## Crystals that contain silicon: calculated minimum direct gaps

We calculate the minimum direct gaps of 9 crystals that contain silicon with PBEsol in GPAW, and the table below gives the results. We relax the crystal structures with PBE before these calculations. We add the mean atomic mass from the formula. It is not a result of the calculations.

```
crystal,mean atomic mass (u),minimum direct gap (eV)
CdSiGe2S5 (Cm),49.6,0.868
Y2Si3N4O3 (P-42_1m),30.5,3.363
Si2GeSnO8 (R3m),31.3,2.998
MgSiO3 (C2/c),20.1,4.621
Si2GeCO8 (P3),22.4,4.110
Si7SnC8 (P3m1),25.7,2.381
Si3Ge3N8 (C2),29.6,2.835
SiGe (P3m1),50.4,0.624
SiGeSn2O8 (I-4),38.8,1.165
```

Sorting the rows by minimum direct gap shows that the mean atomic mass mostly drops along the way, so a larger minimum direct gap tends to mean a lower mean atomic mass. Y2Si3N4O3 and Si7SnC8 go against this tendency. The minimum direct gap of Y2Si3N4O3 is larger (3.363 eV against 2.381 eV), yet its mean atomic mass is higher (30.5 u against 25.7 u).

Calculations of this kind do not show whether all of these crystals can be made, and some exist only on paper.